# Effective electron mass, formation energy and volume per atom for a set of crystals of space group I4/mmm

The table lists the effective electron mass, formation energy and volume per atom of 6 crystals of space group I4/mmm. All values were calculated with PBEsol in the unnamed plane-wave code.

\begin{tabular}{lrrr}
\hline
crystal & electron mass (mₑ) & formation energy (eV/atom) & volume per atom (Å³) \\
\hline
Cs3KI2Cl2 & 0.4 & -1.7907 & 47.16 \\
MgPb2Te2Se & 0.2 & -0.5354 & 30.02 \\
Hf2Pb3S7 & 0.3 & -0.8884 & 24.12 \\
Na5BrCl4 & 0.4 & -1.8108 & 22.85 \\
Ba3Lu2O6 & 1.1 & -3.0729 & 17.56 \\
Ba3In2O6 & 0.3 & -2.2297 & 17.06 \\
\hline
\end{tabular}

The formation energy was highest for MgPb2Te2Se and lowest for Ba3Lu2O6, with values of -0.5354 eV/atom and -3.0729 eV/atom. A larger volume per atom tended to go with a higher formation energy in this table. An example that did not follow was Cs3KI2Cl2 against MgPb2Te2Se. The volume per atom was 47.16 Å³ for Cs3KI2Cl2 and 30.02 Å³ for MgPb2Te2Se, yet the formation energy of Cs3KI2Cl2 (-1.7907 eV/atom) was lower than that of MgPb2Te2Se (-0.5354 eV/atom).